**Computed densities of states near the Fermi level for crystals of space group P6_3/mmc**

Here are the densities of states near the Fermi level of 9 crystals of space group P6_3/mmc, as obtained from RPBE calculations with SIESTA. These runs start from structures that had already been relaxed with PBEsol. The mean atomic mass is not a calculated result. It follows directly from the chemical formula.

| crystal | DOS within 0.2 eV of the Fermi level (states/eV per atom) | mean atomic mass (u) |
|---|---|---|
| Ti3Sn | 1.02 | 65.6 |
| MnIr3 | 0.95 | 157.9 |
| MnRu3 | 0.93 | 89.5 |
| Zr2VN | 0.90 | 61.8 |
| FeRu3 | 0.88 | 89.8 |
| Zr2TiN | 0.87 | 61.1 |
| Zr2CrN | 0.58 | 62.1 |
| MnZn3 | 0.40 | 62.8 |
| Zr2AlN | 0.38 | 55.9 |

There is a tendency for the mean atomic mass to be higher where the density of states near the Fermi level is higher. Ti3Sn has a higher density of states near the Fermi level than FeRu3 (1.02 states/eV per atom vs. 0.88 states/eV per atom), yet the mean atomic mass of Ti3Sn is lower: 65.6 u vs. 89.8 u. Ti3Sn has the highest density of states near the Fermi level in the table at 1.02 states/eV per atom, and Zr2AlN the lowest density of states near the Fermi level at 0.38 states/eV per atom.